We report here the band gaps of 9 crystals of space group Pbcn, as calculated at the r2SCAN level in VASP 6.6.1. All calculations were carried out on structures relaxed beforehand with PBEsol. It should be borne in mind that the mean atomic mass is determined by the formula and not by the calculations.

| crystal | band gap (eV) | mean atomic mass (u) |
|---|---|---|
| SiO2 | 6.6 | 20 |
| MgNb2O6 | 4.1 | 34 |
| GeO2 | 2.6 | 35 |
| VS2 | 0.0 | 38 |
| ZrO2 | 4.9 | 41 |
| In2O3 | 1.6 | 56 |
| PbO2 | 0.0 | 80 |
| Os2Si3 | 1.0 | 93 |
| W2C | 0.0 | 127 |

Crystals with a larger band gap generally have a lower mean atomic mass. The comparison of ZrO2 with GeO2 runs counter to this trend. Although ZrO2 has the larger band gap of the two (4.9 eV against 2.6 eV), its mean atomic mass is higher (41 u against 35 u). Crystals that contain oxygen, of which there are 6, show a mean band gap of 3.3 eV, against 0.3 eV for the rest of the table.